The table lists the volume per atom and density of 15 crystals that contain germanium, calculated with LDA in CP2K. Mean atomic masses follow from the composition and are not outputs of the calculations.

| crystal | structure | volume per atom (Å³) | mean atomic mass (u) | density (g/cm³) |
|---|---|---|---|---|
| ScInGe2Te5 | P3m1 | 27.6 | 104.8 | 6.31 |
| Ni4SiGe3 | Pm | 12.4 | 60.1 | 8.07 |
| ScGe2SbTe5 | P3m1 | 27.8 | 105.6 | 6.30 |
| GeSb4Te4 | P-3m1 | 29.7 | 118.9 | 6.65 |
| ScGaGeTe4 | R3m | 26.8 | 99.7 | 6.18 |
| RbGeBr3 | cubic perovskite | 31.0 | 79.6 | 4.27 |
| Si3Ge5 | Amm2 | 22.1 | 55.9 | 4.20 |
| GeSnC2 | Cm | 13.2 | 53.8 | 6.76 |
| Si7Ge | I-42m | 19.8 | 33.7 | 2.82 |
| Ga2Ge2O7 | C2/c | 11.6 | 36.1 | 5.17 |
| SiGe2Sn3 | Imm2 | 26.7 | 88.2 | 5.49 |
| Sc2Ge2Se5 | P-3m1 | 22.2 | 70.0 | 5.24 |
| ZnSi2GeN4 | I-4 | 10.9 | 31.3 | 4.75 |
| ZnCdGe2P4 | I-4 | 20.4 | 55.9 | 4.56 |
| Ge5Te2Se2S | Cm | 22.8 | 80.8 | 5.89 |

The volume per atom spans from 10.9 Å³ for ZnSi2GeN4 to 31.0 Å³ for RbGeBr3. Crystals with a larger volume per atom tend to have a higher mean atomic mass as well. The trend does not hold for RbGeBr3 and ScInGe2Te5. Although the volume per atom of RbGeBr3 is larger (31.0 Å³ versus 27.6 Å³), its mean atomic mass, 79.6 u, is lower than that of ScInGe2Te5, 104.8 u.